A table of crystals that contain zinc with their band gaps

Calculations with optB88-vdW in SIESTA give the band gaps for the 9 crystals that contain zinc in the table below. The atomic positions and cell shapes come from an earlier relaxation with r2SCAN. Unlike the other columns, the mean atomic mass needs no calculation of this kind, since the formula alone fixes it.

<table>
<tr><th>crystal</th><th>band gap (eV)</th><th>mean atomic mass (u)</th></tr>
<tr><td>MgZnO2 (Pmc2_1)</td><td>2.28</td><td>30.4</td></tr>
<tr><td>Y4Zn2CuIr (R-3m)</td><td>0.00</td><td>92.8</td></tr>
<tr><td>Lu4Zn2CuIr (R-3m)</td><td>0.00</td><td>135.8</td></tr>
<tr><td>ZnCd5Se6 (P3m1)</td><td>0.61</td><td>91.8</td></tr>
<tr><td>Zn3HgTe2Se2 (Pmm2)</td><td>0.36</td><td>101.2</td></tr>
<tr><td>InGaZnO4 (R3m)</td><td>1.32</td><td>44.8</td></tr>
<tr><td>ZnS (wurtzite)</td><td>2.42</td><td>48.7</td></tr>
<tr><td>MgZnO2 (P4/mmm)</td><td>1.80</td><td>30.4</td></tr>
<tr><td>ZnS (P6_3mc)</td><td>2.35</td><td>48.7</td></tr>
</table>

Crystals with a larger band gap mostly have a lower mean atomic mass. One exception: ZnS (wurtzite) has a larger band gap than MgZnO2 (P4/mmm) (2.42 eV against 1.80 eV), while its mean atomic mass is higher (48.7 u against 30.4 u).